### Calculated outward shift of the neighbours, gap between filled and empty levels and maximum shift of a host atom of tellurium vacancies

We ran r2SCAN calculations in the unnamed code for 9 tellurium vacancies. The table shows the resulting outward shift of the neighbours, gap between filled and empty levels and maximum shift of a host atom.

```
crystal	crystal structure	defect	mean outward shift of neighbours (Å)	gap between filled and empty levels (eV)	max. shift of a host atom (Å)
BaTe	CsCl type	Te vacancy, cell of 31 atoms	0.176	0.000	0.259
La5AgTe8	I-4	Te vacancy (site 1 of 2), cell of 27 atoms	0.124	0.000	2.142
AgInTe2	P-4m2	Te vacancy, cell of 31 atoms	0.047	0.381	0.688
ScBiSb2Te6	–	Te vacancy (site 2 of 6), sheet, cell of 19 atoms	-0.016	0.427	0.279
WTeSe	–	Te vacancy, sheet, cell of 35 atoms	-0.107	1.188	0.232
Bi5SbTe9	–	Te vacancy (site 7 of 9), sheet, cell of 29 atoms	-0.116	0.848	0.443
ZnHg2Te3	Cm	Te vacancy (site 3 of 6), cell of 23 atoms	-0.130	0.786	1.454
ZrGeTe4	Cmc2_1	Te vacancy (site 1 of 4), cell of 35 atoms	-0.169	0.755	0.711
Al3Ga2InTe6	–	Te vacancy (next to 3 Al), sheet, cell of 35 atoms	-0.327	0.843	0.404
```

The Te vacancy in Bi5SbTe9 and the Te vacancy in Al3Ga2InTe6 match closely in gap between filled and empty levels, at 0.848 eV and 0.843 eV. In outward shift of the neighbours they differ clearly, at -0.116 Å and -0.327 Å. In most cases, the crystal with the larger gap between filled and empty levels has the smaller outward shift of the neighbours. The Te vacancy in WTeSe and the Te vacancy in ZrGeTe4 break the trend. With 1.188 eV, the gap between filled and empty levels of the Te vacancy in WTeSe is larger than the 0.755 eV of the Te vacancy in ZrGeTe4. The outward shift of the neighbours of the Te vacancy in WTeSe is larger, though: -0.107 Å against -0.169 Å.